## Minimum optical phonon frequency and density calculated for crystals of space group P3m1

Listed below are 9 crystals of space group P3m1 together with their minimum optical phonon frequency and density. Each value comes from a calculation with PBEsol in the unnamed plane-wave code.

```
crystal    min. optical phonon at Γ (cm⁻¹)  density (g/cm³)
TiRu2MoN4                             −145            8.515
ZrSi7C8                                −41            3.630
Sn3TeSeS                                25            6.137
AlGaBi2                                 25            6.707
ZnCd2S3                                 38            4.690
MgCd3O4                                 39            5.858
Si7C                                    77            2.483
HfTaC                                  115           14.080
MnFeNi                                 124            9.215
```

The density does not follow the minimum optical phonon frequency in any clear way across this set. At the upper end of the density values is HfTaC, with 14.080 g/cm³. At the lower end is Si7C, with 2.483 g/cm³. In the phonon table, a negative frequency stands for an imaginary frequency. Where one appears, the structure is not stable in this form.